Computed minimum direct gaps for crystals that contain lanthanum

For 12 crystals that contain lanthanum I have computed the minimum direct gaps with G0W0@PBE, using VASP 6.6.1. The results are collected in the table below. The geometries come from an earlier relaxation with PBE. Unlike the other columns, the mean atomic mass requires no calculation of the kind described here, since it is fixed by the formula.

| crystal | mean atomic mass (u) | minimum direct gap (eV) |
|---|---|---|
| LaCuSO (P4/nmm) | 63 | 2.5 |
| LaTiBiO6 (P312) | 55 | 3.0 |
| KSrLaWO6 (F-43m) | 55 | 3.8 |
| LaGa2BiO6 (R3) | 58 | 4.5 |
| LaScO3 (P-3m1) | 46 | 4.9 |
| RbSrLaTeO6 (F-43m) | 54 | 5.1 |
| Ba2LaTaO6 (R-3) | 69 | 5.1 |
| La2SO2 (P-3m1) | 68 | 5.4 |
| LaYAl2O6 (Imm2) | 38 | 6.1 |
| LaAl3O6 (R3) | 32 | 6.6 |
| LaOF (R-3m) | 58 | 7.0 |
| LaCl3 (P6_3/m) | 61 | 7.1 |

Of the crystals in the table, LaCl3 has the largest minimum direct gap, 7.1 eV, and LaCuSO the smallest, 2.5 eV. For these crystals, minimum direct gap and mean atomic mass seem to vary independently of one another.